**Crystals of space group Cmm2: effective electron mass and minimum direct gap**

Calculations with PBEsol in VASP gave the effective electron mass and minimum direct gap listed here. The table holds 7 crystals of space group Cmm2.

```
crystal	electron mass (mₑ)	minimum direct gap (eV)
In5B3N8	0.105	0.41
ZrSiSn2O8	0.336	1.98
ZrHf2SiO8	0.746	2.59
TiSiSn2O8	1.352	2.00
SiGe2PbO8	0.192	0.76
HfSiSn2O8	0.312	1.98
Mg3CdI2N2	0.262	1.05
```

The largest minimum direct gap in the table belongs to ZrHf2SiO8. The smallest belongs to In5B3N8. Compare minimum direct gap and effective electron mass. In most cases, the crystal with the larger minimum direct gap also has the larger effective electron mass. The tendency does not hold for ZrHf2SiO8 and TiSiSn2O8. The minimum direct gap is 2.59 eV for ZrHf2SiO8 and 2.00 eV for TiSiSn2O8. The effective electron mass is 0.746 mₑ for ZrHf2SiO8 and 1.352 mₑ for TiSiSn2O8, so smaller for ZrHf2SiO8. The minimum direct gap of TiSiSn2O8 is 2.00 eV. For HfSiSn2O8, it is 1.98 eV, nearly the same. But the effective electron mass values are 1.352 mₑ and 0.312 mₑ. The mean minimum direct gap is 1.99 eV for the 3 crystals that contain tin, and 1.20 eV for the others.